The table below contains 10 sheets that contain iodine, together with their effective hole mass and electron affinity as calculated in GPAW with PBE+D3(BJ).

\begin{tabular}{lrrr}
\hline
crystal & form & hole mass (mₑ) & electron affinity (eV) \\
\hline
HgI2 & 2 layers & 0.7 & 4.5 \\
CuI & 5 layers & 0.5 & 3.0 \\
Cd2I3Cl & single layer & 0.6 & 4.0 \\
SbI3 & single layer & 1.3 & 3.9 \\
MgPb3I8 & 2 layers & 1.5 & 3.6 \\
InTeI & 2 layers & 3.0 & 4.2 \\
PbI2 & 3 layers & 6.0 & 3.8 \\
AuI & 2 layers & 0.4 & 3.3 \\
CdI2 & 4 layers & 0.6 & 4.0 \\
Ga2Te2ICl & 4 layers & 0.4 & 4.1 \\
\hline
\end{tabular}

Within this table, the effective hole mass and the electron affinity appear to be unrelated.